Crystals of two elements: mean nearest-neighbour distance and density

Below are calculated values of mean nearest-neighbour distance and density for 13 crystals of two elements. The calculations used MACE-MPA-0+D3(BJ) in MACE.

```
crystal    structure  mean nearest-neighbour distance (Å)  density (g/cm³)
KCl        rock salt                                3.139             2.00
SnSe2           R-3m                                2.722             5.92
HgSe     zinc blende                                2.683             7.81
SnBr4         I4/mmm                                2.615             4.60
HgSe          P3_221                                2.570             8.82
CdSe2           Pa-3                                2.527             6.07
RuGe           P2_13                                2.476            10.18
SiGe7           P3m1                                2.434             4.96
ScN        rock salt                                2.238             4.37
HfO2        fluorite                                2.186            10.87
HfO2            Pbca                                2.092            10.07
GeF2            Pnma                                1.897             3.51
Ge3N4          I-43d                                1.862             5.62
```

The mean nearest-neighbour distance and the density show no clear relation in this table. Of all entries, KCl shows the largest mean nearest-neighbour distance (3.139 Å). The smallest mean nearest-neighbour distance belongs to Ge3N4 (1.862 Å).